## Crystals of space group R-3m: calculated mean nearest-neighbour distances

Table 1 gives calculated values of mean nearest-neighbour distances for 11 crystals of space group R-3m. The calculations used vdW-DF2 and were run in SIESTA. The mean atomic mass requires no calculation beyond the formula of each crystal.

| crystal | mean nearest-neighbour distance (Å) | mean atomic mass (u) |
|---|---|---|
| C | 1.4484 | 12.0 |
| MgCN2 | 1.5052 | 16.1 |
| NiO2 | 1.9333 | 30.2 |
| LiScF4 | 2.1421 | 21.3 |
| Ti2CN | 2.1864 | 30.4 |
| TiTaC2 | 2.2382 | 63.2 |
| HfTaC2 | 2.3072 | 95.9 |
| ZrTaC2 | 2.3161 | 74.0 |
| Hf2CN | 2.3310 | 95.7 |
| Ca2NCl | 2.6132 | 32.4 |
| TaCu | 2.8468 | 122.2 |

In most cases, a higher mean atomic mass goes with a larger mean nearest-neighbour distance. HfTaC2 runs against this tendency when compared with Ca2NCl. Its mean atomic mass is higher, with 95.9 u as opposed to 32.4 u. Its mean nearest-neighbour distance, however, is smaller, with 2.3072 Å as opposed to 2.6132 Å. A single element is replaced by the next one down its group in the series TiTaC2 2.2382 Å, ZrTaC2 2.3161 Å, HfTaC2 2.3072 Å. The mean nearest-neighbour distance shows no steady trend across these replacements.